Exercise: Drude plasma energy, phonon-limited resistivity at 300 K and electron–phonon coupling constant across crystals that contain tantalum

In this exercise we work with 12 crystals that contain tantalum, whose Drude plasma energy, phonon-limited resistivity at 300 K and electron–phonon coupling constant were computed at the r2SCAN level in the unnamed plane-wave code.

| crystal | structure | Drude plasma energy (eV) | resistivity from phonons at 300 K (μΩ cm) | electron–phonon coupling λ |
|---|---|---|---|---|
| ZrTa2MoSi2 | Fmm2 | 2.98 | 46.7 | 0.357 |
| Ta2Al3Co | R-3m | 3.39 | 39.8 | 0.386 |
| TaNiGe | P6_3mc | 2.93 | 35.6 | 0.273 |
| TiTaN2 | P-6m2 | 4.34 | 32.8 | 0.604 |
| TaSi2 | Cmcm | 4.60 | 32.6 | 0.597 |
| TaW2C3 | P-6m2 | 4.06 | 27.9 | 0.435 |
| ZrTaV2Ge2 | P4mm | 3.43 | 26.7 | 0.272 |
| TaNb2CN2 | P-6m2 | 3.97 | 20.5 | 0.302 |
| Hf2TaC3 | I4/mmm | 5.71 | 16.5 | 0.498 |
| Ta5W | Cmmm | 7.06 | 16.5 | 0.774 |
| Ta2AlC | R3m | 5.07 | 13.6 | 0.323 |
| TaWC | P3m1 | 5.83 | 12.0 | 0.375 |

The Drude plasma energy ranges from 2.93 eV for TaNiGe up to 7.06 eV for Ta5W. As a rule, though not without exceptions, a higher Drude plasma energy goes with a lower phonon-limited resistivity at 300 K in this table. TiTaN2 runs against this trend. Its Drude plasma energy is higher than that of ZrTaV2Ge2 (4.34 eV against 3.43 eV), yet its phonon-limited resistivity at 300 K is higher (32.8 μΩ cm against 26.7 μΩ cm). Turning to TaSi2 and TaNb2CN2, we meet another exception. The Drude plasma energy is higher for TaSi2 (4.60 eV) than for TaNb2CN2 (3.97 eV), yet the phonon-limited resistivity at 300 K of TaSi2 is higher, at 32.6 μΩ cm compared with 20.5 μΩ cm for TaNb2CN2.